Density of states near the Fermi level and work function of films that contain nitrogen

Below you will find 11 films that contain nitrogen, together with their density of states near the Fermi level and work function. These numbers were calculated using VASP and r2SCAN+rVV10. These calculations start from crystal structures that had been relaxed with another method, namely PBE.

```
crystal         crystal structure    film  DOS within 0.2 eV of the Fermi level (states/eV per atom)  work function (eV)
MoN(10-10)               P6_3/mmc   7.4 Å                                                      0.572                 4.8
TaW2CN2(010)                 Amm2   4.4 Å                                                      0.886                 4.7
WMoN2(100)                   Imm2   7.2 Å                                                      0.569                 4.6
TaNb2N3(10-10)              P-62m   4.5 Å                                                      0.661                 4.2
ZrHf3N4(100)                 Imm2   7.9 Å                                                      0.535                 4.2
ZrNbN2(11-20)               P-6m2   4.6 Å                                                      0.721                 3.9
TiVW2N2(100)                 Imm2   4.2 Å                                                      0.731                 3.8
Nb2CN(100)                   C2/m   6.7 Å                                                      0.419                 3.4
Ti2CN(10-10)                 R-3m   3.5 Å                                                      0.339                 3.2
HfTi2N3(110)               I4/mmm   8.7 Å                                                      0.464                 2.4
Zr2TiN3(001)               I4/mmm  20.3 Å                                                      0.354                 2.2
```

Broadly speaking, where the work function is larger, the density of states near the Fermi level is higher as well. Not every pair follows this. The density of states near the Fermi level of WMoN2(100) (0.569 states/eV per atom) is lower than that of TiVW2N2(100) (0.731 states/eV per atom), even though WMoN2(100) has a larger work function, 4.6 eV against 3.8 eV. If we pick out the 4 crystals that contain titanium, their average work function is 2.9 eV. For the others, it is 4.3 eV. Of the crystals in the table, MoN(10-10) has the largest work function, at 4.8 eV, and Zr2TiN3(001) has the smallest, at 2.2 eV.